### Lattice parameter a and density in a set of crystals of space group Fm-3m that contain tellurium

The table below gives the lattice parameter a and density of 12 crystals of space group Fm-3m that contain tellurium. I calculated all values with PBE in VASP.

| crystal | a (Å) | density (g/cm³) |
|---|---|---|
| WTe3 | 7.16 | 10.3 |
| Bi6Te | 9.84 | 9.6 |
| TlTe3 | 7.81 | 8.2 |
| Te7Se | 9.55 | 7.4 |
| CdTe3 | 9.69 | 7.2 |
| SiTe7 | 9.57 | 7.0 |
| Tl2B6Te | 8.32 | 6.9 |
| BeTe6Br | 9.46 | 6.7 |
| SiTe3 | 7.46 | 6.6 |
| BeTe3 | 7.33 | 6.6 |
| SiTe2S6 | 8.86 | 4.6 |
| CdTeF6 | 8.69 | 3.6 |

The lattice parameter a does not follow the density in any evident way here. Of the crystals in the table, Bi6Te has the largest lattice parameter a (9.84 Å) and WTe3 the smallest (7.16 Å). Although the density is almost equal for BeTe6Br (6.7 g/cm³) and BeTe3 (6.6 g/cm³), the lattice parameter a is 9.46 Å for BeTe6Br and 7.33 Å for BeTe3.